**Volume per atom and density of crystals of space group Pm-3n that contain tantalum: calculated values**

We calculated the volume per atom and density of 12 crystals of space group Pm-3n that contain tantalum with PET-OMat-S, using UPET, and collected the results in the table below. Unlike the other columns, the mean atomic mass was derived from the formula rather than calculated.

```json
[
  {"crystal": "Ta3Pb", "mean atomic mass (u)": 187.51, "volume per atom (Å³)": 19.36, "density (g/cm³)": 16.1},
  {"crystal": "Ta3Sb", "mean atomic mass (u)": 166.15, "volume per atom (Å³)": 18.73, "density (g/cm³)": 14.7},
  {"crystal": "Ta3Sn", "mean atomic mass (u)": 165.39, "volume per atom (Å³)": 18.84, "density (g/cm³)": 14.6},
  {"crystal": "Ta3Al", "mean atomic mass (u)": 142.46, "volume per atom (Å³)": 17.61, "density (g/cm³)": 13.4},
  {"crystal": "Ta3Ag", "mean atomic mass (u)": 162.68, "volume per atom (Å³)": 18.00, "density (g/cm³)": 15.0},
  {"crystal": "Ta3Ga", "mean atomic mass (u)": 153.14, "volume per atom (Å³)": 17.56, "density (g/cm³)": 14.5},
  {"crystal": "Ta", "mean atomic mass (u)": 180.95, "volume per atom (Å³)": 18.60, "density (g/cm³)": 16.2},
  {"crystal": "TaGe3", "mean atomic mass (u)": 99.71, "volume per atom (Å³)": 17.16, "density (g/cm³)": 9.6},
  {"crystal": "Ta3Ge", "mean atomic mass (u)": 153.87, "volume per atom (Å³)": 17.40, "density (g/cm³)": 14.7},
  {"crystal": "LiTa3", "mean atomic mass (u)": 137.45, "volume per atom (Å³)": 17.20, "density (g/cm³)": 13.3},
  {"crystal": "Ta3Au", "mean atomic mass (u)": 184.95, "volume per atom (Å³)": 17.93, "density (g/cm³)": 17.1},
  {"crystal": "Ta3Si", "mean atomic mass (u)": 142.73, "volume per atom (Å³)": 16.88, "density (g/cm³)": 14.0}
]
```

The data showed a general tendency for the mean atomic mass to be higher where the volume per atom was larger. The tendency did not hold for Ta3Sn compared with Ta3Au: with a larger volume per atom (18.84 Å³ against 17.93 Å³), Ta3Sn had a lower mean atomic mass, 165.39 u against 184.95 u. The mean atomic mass of TaGe3 (99.71 u) and that of LiTa3 (137.45 u) differed clearly, although their volume per atom was nearly the same, at 17.16 Å³ and 17.20 Å³.